**Crystals of space group R32: calculated minimum optical phonon frequency and band gap**

Here I report calculated minimum optical phonon frequency and band gap for 6 crystals of space group R32. All values come from PBE calculations carried out in Quantum ESPRESSO.

```
crystal,min. optical phonon at Γ (cm⁻¹),band gap (eV)
V3S2,167.9,0.000
GaInS3,60.7,0.153
Al5InN6,-238.8,2.145
ScAl5N6,155.4,2.787
NaNO3,52.2,2.890
ScGaO3,158.4,3.676
```

I find no clear relation between the band gap and the minimum optical phonon frequency in this set. The mean band gap is 2.607 eV for the 3 crystals that contain nitrogen and 1.276 eV for those that do not. I find the largest band gap for ScGaO3 and the smallest for V3S2, at 3.676 eV and 0.000 eV respectively. Following common practice, I give imaginary phonon frequencies in the table as negative values, and each of them marks the structure as unstable in this form.